A comparison of films with (110) faces that contain germanium by ionisation energy and band gap

My calculations with PBEsol in the unnamed plane-wave code gave the ionisation energy and band gap of the 11 films with (110) faces that contain germanium shown in the table.

| crystal | crystal structure | film | ionisation energy (eV) | band gap (eV) |
|---|---|---|---|---|
| SrGeF6(110) | Fm-3m | 8.9 Å | 7.8 | 4.6 |
| SiGeO4(110) | I4_1md | 4.3 Å | 8.7 | 3.2 |
| LiGe2N3(110) | Cmc2_1 | 9.6 Å | 5.7 | 2.4 |
| Ge3Sn(110) | C2/m | 4.0 Å, H-capped | 5.4 | 2.2 |
| GeO2(110) | rutile | 6.3 Å | 8.1 | 1.9 |
| In2Ge2O7(110) | C2/m | 10.5 Å | 7.4 | 1.7 |
| SiGe(110) | C2/c | 9.9 Å, H-capped | 4.7 | 1.3 |
| Ga2GeTe(110) | I-42d | 4.2 Å | 5.0 | 1.1 |
| CdGeAs2(110) | I-42d | 4.2 Å | 5.4 | 1.0 |
| GeSe2(110) | Pa-3 | 4.8 Å | 5.0 | 0.8 |
| In2GeTe(110) | I-42d | 6.8 Å | 4.7 | 0.3 |

The band gap ranges from 0.3 eV for In2GeTe(110) to 4.6 eV for SrGeF6(110). As far as I can see, the band gap tends to be larger where the ionisation energy is higher, with some exceptions. An example that breaks the pattern is GeO2(110) compared with LiGe2N3(110). Its ionisation energy (8.1 eV) is higher than that of LiGe2N3(110) (5.7 eV), and still its band gap (1.9 eV) is smaller than the 2.4 eV of LiGe2N3(110).